## Crystals of space group F-43m that contain oxygen: density, lattice parameter a and band gap

8 crystals of space group F-43m that contain oxygen were calculated with WC in Quantum ESPRESSO. The table gives their density, lattice parameter a and band gap. Mean atomic mass needs no calculation. The formula fixes it.

```json
[
  {"crystal": "BaNaRePbO6", "density (g/cm³)": 7.9, "mean atomic mass (u)": 65, "a (Å)": 8.1827, "band gap (eV)": 2.0},
  {"crystal": "BaSrHfTiO6", "density (g/cm³)": 6.9, "mean atomic mass (u)": 55, "a (Å)": 8.0747, "band gap (eV)": 2.5},
  {"crystal": "ZnIn4CdO8", "density (g/cm³)": 6.8, "mean atomic mass (u)": 55, "a (Å)": 9.0601, "band gap (eV)": 1.1},
  {"crystal": "MgIn4CdO8", "density (g/cm³)": 6.4, "mean atomic mass (u)": 52, "a (Å)": 9.0680, "band gap (eV)": 1.4},
  {"crystal": "MgGa4CdO8", "density (g/cm³)": 5.8, "mean atomic mass (u)": 39, "a (Å)": 8.5174, "band gap (eV)": 2.2},
  {"crystal": "MgAl4CdO8", "density (g/cm³)": 4.4, "mean atomic mass (u)": 27, "a (Å)": 8.2708, "band gap (eV)": 3.5},
  {"crystal": "Na4WMoO8", "density (g/cm³)": 4.3, "mean atomic mass (u)": 36, "a (Å)": 9.1411, "band gap (eV)": 4.5},
  {"crystal": "MgSc4CdO8", "density (g/cm³)": 4.3, "mean atomic mass (u)": 32, "a (Å)": 8.8557, "band gap (eV)": 3.5}
]
```

Of all entries, Na4WMoO8 reaches the largest band gap (4.5 eV), while ZnIn4CdO8 has the smallest (1.1 eV). Where the density is higher, the band gap is usually smaller. Compare BaNaRePbO6 with ZnIn4CdO8: density 7.9 g/cm³ and 6.8 g/cm³, band gap 2.0 eV and 1.1 eV. Here the higher density comes with the larger band gap. Down one group, with only one element changed, the band gap falls at each step: MgAl4CdO8 3.5 eV, MgGa4CdO8 2.2 eV, MgIn4CdO8 1.4 eV.

Some of these crystals exist only on paper, and calculations of this kind do not show which of them can be made.